## Mean nearest-neighbour distance and minimum direct gap for a set of films with (110) faces

For 18 films with (110) faces, we calculated the mean nearest-neighbour distance and minimum direct gap with PBEsol, using the unnamed plane-wave code, and collect the results in the following table.

| crystal | crystal structure | film | mean nearest-neighbour distance (Å) | minimum direct gap (eV) |
|---|---|---|---|---|
| BaSrF4(110) | – | 8 Å, Ba at the surface | 2.48 | 5.6 |
| AlP(110) | zinc blende | 13.6 Å | 2.35 | 1.3 |
| YPO4(110) | I4_1/amd | 12.2 Å | 1.67 | 4.9 |
| K2O(110) | antifluorite | 4.5 Å | 2.54 | 1.0 |
| GaP(110) | – | 10 Å, P at the surface | 2.34 | 1.6 |
| Cs2PtI2Br4(110) | – | 8 Å, I at the surface | 2.77 | 0.9 |
| GaInP2(110) | Pmn2_1 | 10.7 Å | 2.41 | 1.3 |
| MgO(110) | rock salt | 4.5 Å | 2.06 | 1.3 |
| GaN(110) | zinc blende | 9.5 Å | 1.90 | 1.7 |
| Pb5Te4Se(110) | I4/mmm | 6.4 Å | 2.97 | 0.9 |
| SiGeO4(110) | I4_1md | 8.6 Å | 1.77 | 3.0 |
| HgZnTe2(110) | I-42d | 6.7 Å | 2.63 | 1.2 |
| InP(110) | zinc blende | 4.2 Å | 2.48 | 1.8 |
| KF(110) | rock salt | 3.8 Å | 2.46 | 5.0 |
| Cd2TeS(110) | – | 9 Å, S at the surface | 2.58 | 1.0 |
| Ba4P2O(110) | Cmce | 16.2 Å | 2.78 | 1.1 |
| Ba2YNbO6(110) | Fm-3m | 6.0 Å | 2.10 | 2.5 |
| BaSe(110) | rock salt | 6.9 Å | 3.21 | 1.1 |

The mean nearest-neighbour distance hardly distinguishes InP(110) (2.48 Å) from KF(110) (2.46 Å), but the minimum direct gap does: 1.8 eV against 5.0 eV. Looking down the table, one sees that the minimum direct gap mostly runs opposite to the mean nearest-neighbour distance: crystals with a larger mean nearest-neighbour distance usually have a smaller minimum direct gap. A comparison of BaSrF4(110) with MgO(110) runs against this tendency: BaSrF4(110) has a larger mean nearest-neighbour distance (2.48 Å against 2.06 Å), and yet its minimum direct gap, 5.6 eV, is larger than the 1.3 eV of MgO(110).